### Calculated minimum optical phonon frequency and elastic constant C12 for crystals of space group P3m1 that contain tin

For 6 crystals of space group P3m1 that contain tin, minimum optical phonon frequency and elastic constant C12 were calculated with SevenNet-l3i5, using SevenNet. The results are collected below.

```
crystal    min. optical phonon at Γ (cm⁻¹)  C12 (GPa)
Si4SnC5                                 97      149.8
SiGeSn2                                 59       38.3
CuAuSnBi                                51       66.6
Ni3PtSiSn                               17      273.6
Si5SnC6                                 88      158.2
Si5GeSnC5                               67       97.8
```

Compared crystal by crystal, elastic constant C12 and minimum optical phonon frequency follow no recognizable pattern. Averaged over the 3 crystals that contain carbon, the minimum optical phonon frequency is 84 cm⁻¹. For the remaining crystals it is 42 cm⁻¹. The highest minimum optical phonon frequency belongs to Si4SnC5 with 97 cm⁻¹, the lowest minimum optical phonon frequency to Ni3PtSiSn with 17 cm⁻¹.